**Surface energy and mean nearest-neighbour distance for films with (11-20) faces that contain tellurium**

The table lists 7 films with (11-20) faces that contain tellurium. For each, it gives the surface energy and mean nearest-neighbour distance. The values were calculated with PET-MAD-S 1.6+D3(BJ) in UPET.

```
crystal             crystal structure   film  surface energy (J/m²)  mean nearest-neighbour distance (Å)
Hg2TeSe(11-20)                    R3m  9.1 Å                   0.28                               2.6589
Zn2BeHg2Te5(11-20)                R3m  8.8 Å                   0.33                               2.6000
Zn5Te3Se2(11-20)                  R3m  4.2 Å                   0.41                               2.4724
HgCdTe2(11-20)                    R3m  4.7 Å                   0.30                               2.7575
ZnCd2Te3(11-20)                  P3m1  9.2 Å                   0.39                               2.6913
AlCuTe2(11-20)                   P3m1  8.5 Å                   0.40                               2.5649
Zn2TeSe(11-20)                    R3m  4.2 Å                   0.42                               2.4299
```

We saw a tendency in the table. Where the mean nearest-neighbour distance was larger, the surface energy was mostly lower. Compare HgCdTe2(11-20) with Hg2TeSe(11-20). The mean nearest-neighbour distance of HgCdTe2(11-20) was 2.7575 Å, that of Hg2TeSe(11-20) was 2.6589 Å. The surface energy came to 0.30 J/m² and 0.28 J/m². So the surface energy of HgCdTe2(11-20) was higher, against the tendency.